Density and lattice parameter a of crystals of the CsCl type

Using VASP 6.6.1 and LDA, the density and lattice parameter a were calculated for 15 crystals of the CsCl type, as listed in the table below. The column for the mean atomic mass is taken from the formula rather than from the calculations.

```
crystal  density (g/cm³)   a (Å)  mean atomic mass (u)
WBi                 16.9  3.3788                196.41
TaRu                15.4  3.1236                141.01
SnTe                 7.7  3.7587                123.16
TiAu                12.5  3.1907                122.42
HfZn                12.1  3.2216                121.94
HfCo                13.6  3.0744                118.71
MoSb                10.4  3.2665                108.86
LiPb                 8.7  3.4455                107.07
CeZn                 7.9  3.5084                102.75
LaZn                 7.0  3.6475                102.14
CuI                  7.4  3.4982                 95.22
CuPd                11.2  2.9321                 84.98
MgSc                 2.7  3.5072                 34.63
CoH                  7.8  2.3357                 29.97
NaAl                 1.9  3.5174                 24.99
```

The density mostly falls as the lattice parameter a rises. WBi does not fit this tendency. Its lattice parameter a is larger than that of CoH (3.3788 Å against 2.3357 Å), yet its density is higher (16.9 g/cm³ against 7.8 g/cm³). SnTe has the largest lattice parameter a in the table, at 3.7587 Å, and CoH the smallest, at 2.3357 Å.